Computed elastic constant C13 and mean nearest-neighbour distance across crystals of space group R3

The table lists elastic constant C13 and mean nearest-neighbour distance for 8 crystals of space group R3. All values were obtained from SevenNet-0+D3(BJ) calculations in SevenNet.

```
crystal    C13 (GPa)  mean nearest-neighbour distance (Å)
Mg2TiSiO6         89                                 1.86
AlIn6Sb7          34                                 2.78
LaGa2BiO6         78                                 2.06
Mg2HfSiO6         79                                 1.89
MgCdGe2O6         89                                 1.94
Mg2ZrSiO6         72                                 1.89
NaLiTa2O6         79                                 1.99
Al2GaInS6         57                                 2.39
```

Down the group in the series Mg2TiSiO6 89 GPa, Mg2ZrSiO6 72 GPa, Mg2HfSiO6 79 GPa, elastic constant C13 does not change in one direction throughout. Crystals with a higher elastic constant C13 tend to have a smaller mean nearest-neighbour distance. This does not hold for NaLiTa2O6 and Mg2ZrSiO6: NaLiTa2O6 has the higher elastic constant C13 (79 GPa against 72 GPa), but its mean nearest-neighbour distance is larger (1.99 Å against 1.89 Å). The 4 crystals that contain magnesium have a mean elastic constant C13 of 82 GPa, the others 62 GPa.